For each of 8 point defects in crystals that contain selenium, the file records the distance to the site's neighbours and change in volume per atom as calculated with PET-OMat-S using UPET 0.3.1.

```
crystal   crystal structure                      defect  mean distance to neighbours (Å)  change in volume (%)
Pb2SeS                 R-3m                     14.3% P                            2.934                 -0.52
Cd2TeSe              Pmn2_1                     12.5% I                            3.113                  1.20
MgSe            zinc blende  Te-doped, cell of 54 atoms                            2.970                  1.29
ZnCdSe2                P3m1  Te-doped, cell of 32 atoms                            2.732                  1.39
Cd3Te2Se               Imm2  Sb-doped, cell of 30 atoms                            2.770                  1.39
Sn2SeS3                Imm2  Te-doped, cell of 24 atoms                            2.914                  1.72
CdSe               wurtzite  Bi-doped, cell of 36 atoms                            2.824                  1.90
Rb2TeSe4               C2/m                      25% Nb                            2.564                  3.35
```

The values of distance to the site's neighbours span from 2.564 Å (Rb2TeSe4 with 25% Nb) up to 3.113 Å (Cd2TeSe with 12.5% I). Sorting the table by distance to the site's neighbours shows that the change in volume per atom is mostly smaller where the distance to the site's neighbours is larger, though not in every case. The trend does not hold for Bi-doped CdSe and Te-doped ZnCdSe2. Although Bi-doped CdSe has the larger distance to the site's neighbours of the two (2.824 Å versus 2.732 Å), its change in volume per atom of 1.90 % is larger than that of Te-doped ZnCdSe2 (1.39 %). Pb2SeS with 14.3% P (2.934 Å) and Te-doped Sn2SeS3 (2.914 Å) are almost matched in distance to the site's neighbours, yet their change in volume per atom differs noticeably, at -0.52 % and 1.72 % respectively.